# Calculated mean nearest-neighbour distance, surface energy and work function of films that contain carbon

For 12 films that contain carbon, the mean nearest-neighbour distance, surface energy and work function were calculated with PBEsol using the unnamed code. The results are collected in the following table.

```
crystal	crystal structure	film	mean nearest-neighbour distance (Å)	surface energy (J/m²)	work function (eV)
ScIn3C3(11-20)	P-6m2	7.6 Å	2.08	-0.164	3.76
Si3C(11-20)	R3m	4.9 Å	1.98	1.180	5.10
Zr3C2(0001)	R-3c	10.7 Å	2.25	1.181	4.36
ZnAl3C3(11-20)	R3m	5.1 Å	1.89	1.840	4.24
Hf2V2CN3(010)	C2/m	7.7 Å	2.00	2.844	3.72
HfTiCN(11-20)	R3m	7.8 Å	2.09	3.348	3.38
NbC(110)	rock salt	7.9 Å	2.14	3.446	3.85
NbWCN(11-20)	P3m1	8.7 Å	2.11	3.550	4.40
Hf2TiNbC4(010)	C2/m	6.4 Å	2.08	3.688	3.51
WMo4C5(010)	Amm2	14.5 Å	2.14	3.775	4.31
TaC(110)	rock salt	4.7 Å	2.17	3.777	4.27
HfTa4C5(100)	C2/m	9.1 Å	2.10	3.958	4.46
```

The largest work function in the table belongs to Si3C(11-20), at 5.10 eV. The smallest belongs to HfTiCN(11-20), at 3.38 eV. For these crystals, knowing the mean nearest-neighbour distance gives little indication of the work function.